# Computed values of effective hole mass, effective electron mass and mean nearest-neighbour distance for crystals of four elements

The following table contains calculated effective hole mass, effective electron mass and mean nearest-neighbour distance for 10 crystals of four elements. The calculations used PBEsol as implemented in VASP.

| crystal | structure | hole mass (mₑ) | electron mass (mₑ) | mean nearest-neighbour distance (Å) |
|---|---|---|---|---|
| Cd4Te2SeS | P-42m | 0.13 | 0.052 | 2.6339 |
| Y2ScGaN4 | P2/m | 0.33 | 0.201 | 2.2484 |
| Al3GaInAs5 | Cm | 0.35 | 0.070 | 2.4699 |
| AlAgSeS | Cc | 0.44 | 0.164 | 2.3538 |
| YAlIn2N4 | C2/m | 0.45 | 0.144 | 2.2096 |
| SrMgHf2O6 | I-42m | 1.07 | 0.411 | 2.1306 |
| Sc2AlBiO6 | Cm | 1.21 | 1.060 | 2.0190 |
| ScAl2BN4 | Pm | 2.38 | 0.551 | 1.7419 |
| NbInSi2O8 | I-4m2 | 2.42 | 1.561 | 1.7119 |
| Mg2Ge3Sn3O8 | Pm | 3.09 | 0.429 | 2.0139 |

Where the effective hole mass is larger, the mean nearest-neighbour distance is mostly smaller. Contrary to this tendency, the mean nearest-neighbour distance of Al3GaInAs5 (2.4699 Å) is larger than that of Y2ScGaN4 (2.2484 Å), even though the effective hole mass of Al3GaInAs5 (0.35 mₑ) is larger than that of Y2ScGaN4 (0.33 mₑ). The mean nearest-neighbour distance is largest for Cd4Te2SeS, at 2.6339 Å, and smallest for NbInSi2O8, at 1.7119 Å.